Here are 13 crystals of space group P-1. Their volumes per atom were calculated with PET-OMAD-S in UPET. The mean atomic mass needs no calculation, just the formula.

```
crystal	volume per atom (Å³)	mean atomic mass (u)
Ba4ZrHf3S12	24.02	78.04
Pd2PtSnTe4	23.94	129.63
Na4GeO4	13.67	25.40
Al2SiO5	9.25	20.26
Si4GeSn	22.46	50.61
LaYN2	16.32	63.96
Tl2SiSe3	28.26	112.29
Na2Co4CuAgO8	9.57	36.32
TaVO5	11.02	44.56
MgMoH2O5	11.75	22.47
PdPtAs4	19.78	100.20
Li9Al4	16.30	13.11
Na4SnO4	15.07	30.52
```

Tl2SiSe3 tops the table in volume per atom with 28.26 Å³, while Al2SiO5 sits at the bottom with 9.25 Å³. A larger volume per atom usually goes with a higher mean atomic mass. Compare Li9Al4 and Na2Co4CuAgO8: the volume per atom of Li9Al4 is larger (16.30 Å³ against 9.57 Å³), while its mean atomic mass is lower (13.11 u against 36.32 u). The volume per atom of Ba4ZrHf3S12 and Pd2PtSnTe4 is nearly the same, 24.02 Å³ vs 23.94 Å³, while the mean atomic mass is 78.04 u vs 129.63 u. The volume per atom averages 11.72 Å³ over the 6 crystals that contain oxygen and 21.58 Å³ over the rest.